For 15 crystals of three elements, we worked out the maximum atomic spin moments. The method was PW91, and the program was VASP 6.6.1. The table shows the values. Before these calculations, the structures had been relaxed with a different method, PBE. The column with the mean atomic mass needs no calculation. The formula is enough to find it.

| crystal | structure | max. spin moment of an atom (μB) | mean atomic mass (u) |
|---|---|---|---|
| MnCdTe2 | P3m1 | 4.3 | 105.64 |
| MnFePd6 | Fm-3m | 3.9 | 93.66 |
| ScTaCo2 | P4/mmm | 0.6 | 85.94 |
| BaVSe3 | P6_3/mmc | 1.0 | 85.04 |
| Mn3Cu3Sn2 | P-6m2 | 2.6 | 74.11 |
| Hf3V2N5 | Immm | 1.3 | 70.74 |
| MnFeCo6 | Fm-3m | 2.5 | 58.05 |
| BaRuO3 | cubic perovskite | 1.2 | 57.28 |
| TiMnCo2 | Heusler | 3.0 | 55.17 |
| Fe8CN | Fm-3m | 3.0 | 47.28 |
| YMnO3 | P6_3/mmc | 3.6 | 38.37 |
| KFe2S6 | Fd-3m | 1.7 | 38.13 |
| MnNiO2 | Fd-3m | 4.2 | 36.41 |
| TiV3O8 | Cmmm | 1.0 | 27.39 |
| TiVO4 | Cm | 1.1 | 27.13 |

The maximum atomic spin moment is largest for MnCdTe2, at 4.3 μB. It is smallest for ScTaCo2, at 0.6 μB. There is no clear trend between maximum atomic spin moment and mean atomic mass in this set of crystals.